# Minimum direct gaps, crystals of space group Cm that contain sulfur

Table lists 8 crystals of space group Cm that contain sulfur with minimum direct gaps, calculated with HSE06 in VASP 6.6.1. Structures relaxed beforehand with r2SCAN. Mean atomic mass is not a calculated result. It follows from the formula.

| crystal | mean atomic mass (u) | minimum direct gap (eV) |
|---|---|---|
| MgZrS3 | 42.34 | 1.28 |
| BeCu2SiSeS3 | 42.42 | 2.54 |
| Zr2Ti2SeS7 | 48.46 | 0.65 |
| Ga2Se2S | 65.89 | 1.76 |
| Zr2Hf2SeS7 | 70.23 | 1.15 |
| GeAs2Te2S2 | 77.40 | 0.56 |
| Cu2HgSnSeS3 | 77.69 | 0.67 |
| ZnCd2Hg3Te3S3 | 114.25 | 0.18 |

Crystals with a larger minimum direct gap mostly have a lower mean atomic mass. Zr2Hf2SeS7 vs Zr2Ti2SeS7: the minimum direct gap of Zr2Hf2SeS7 is larger (1.15 eV vs 0.65 eV), its mean atomic mass higher (70.23 u vs 48.46 u). Contrary to the trend. Range of minimum direct gap: from 0.18 eV for ZnCd2Hg3Te3S3 to 2.54 eV for BeCu2SiSeS3.

Calculations like these say nothing about whether each crystal can actually be made. Some of them exist only on paper.